# Computed maximum atomic spin moment, volume per atom and formation energy, crystals that contain nickel

Calculated maximum atomic spin moment, volume per atom and formation energy for 16 crystals that contain nickel are tabulated here. Method: PBE+U, program: VASP. Unlike the other columns, the mean atomic mass needs no calculation: the formula fixes it.

```
crystal,mean atomic mass (u),max. spin moment of an atom (μB),volume per atom (Å³),formation energy (eV/atom)
GdNiGe (Pnma),96,6.9,18.35,-0.733
Ba3NiRuO6 (C2/c),61,1.8,15.68,-2.304
Ba3CrNiO6 (R-3c),56,2.1,15.22,-2.448
K2NiSi2O6 (Fdd2),26,1.8,15.21,-2.594
RbNiCuF6 (C2/c),36,1.8,15.05,-2.277
InNiCu2F7 (Imma),39,1.8,13.47,-2.016
Sr3VNiO7 (I4mm),40,1.4,12.98,-2.563
Sr2NiTeO6 (I4/m),46,1.8,12.83,-2.322
Eu2NiMoO6 (Fm-3m),55,6.7,12.56,-2.483
Ni2Ag2OF6 (Fd-3m),42,1.8,12.41,-1.753
ZnNiF5 (P2_1/c),31,2.3,12.23,-2.164
Cr2NiS2O10 (P-1),26,1.8,11.89,-1.537
ZnCrNiO4 (Imma),34,2.7,10.61,-1.765
Li4NiBiO6 (C2/c),33,1.2,9.94,-1.777
LiMn4Ni3O12 (R-3),30,3.2,9.72,-1.548
Li5VNi4O10 (R-3m),24,1.7,8.88,-1.705
```

In most cases a higher mean atomic mass comes with a larger volume per atom. Ni2Ag2OF6 and K2NiSi2O6 run against this: Ni2Ag2OF6 has the higher mean atomic mass (42 u against 26 u), yet its volume per atom is smaller, 12.41 Å³ against 15.21 Å³. GdNiGe has the largest volume per atom (18.35 Å³), Li5VNi4O10 the smallest (8.88 Å³).